GPAW 26.7.0 calculations at the PBEsol level gave the density of states near the Fermi level and defect formation energy of the 11 point defects in crystals that contain carbon listed here.

| crystal | crystal structure | defect | DOS within 0.4 eV of the Fermi level (states/eV per atom) | defect formation energy (eV) |
|---|---|---|---|---|
| Ta2C | CdI2 type | C interstitial, −1.5% biaxial strain in the (0001) plane, cell of 28 atoms | 0.3 | -0.5 |
| TaNbW2C4 | P3m1 | Nb-on-Ta antisite, cell of 32 atoms | 0.4 | 0.0 |
| Si3GeC2 | Pmm2 | Si vacancy (site 2 of 4), cell of 23 atoms | 0.2 | 0.7 |
| HfTa2C3 | P-3m1 | C vacancy (next to 6 Ta), cell of 23 atoms | 0.3 | 0.7 |
| TiAl2Mo3C2 | P3m1 | Al-on-Mo antisite (site 2 of 3), cell of 32 atoms | 0.5 | 1.0 |
| HfTiCN | R3m | C vacancy, cell of 27 atoms | 0.3 | 1.3 |
| Si4Ge3C | Amm2 | C-on-Si antisite (next to 2 C), cell of 32 atoms | 0.2 | 4.0 |
| TaNb5C6 | P-6 | Nb vacancy (site 4 of 4), cell of 35 atoms | 0.3 | 6.5 |
| TaNbC2 | P-3m1 | Ta vacancy, cell of 31 atoms | 0.3 | 6.5 |
| ZrTaC2 | R-3m | Zr vacancy, cell of 27 atoms | 0.2 | 6.7 |
| Zr5Al2C3 | R-3m | Zr vacancy (site 1 of 3), cell of 29 atoms | 0.4 | 8.1 |

The defect formation energy does not follow the density of states near the Fermi level in any clear way here. The defect formation energy is highest for the Zr vacancy in Zr5Al2C3 (8.1 eV) and lowest for the C interstitial in Ta2C (-0.5 eV).

All defects are neutral. Their energies refer to exchange of atoms with the pure elements.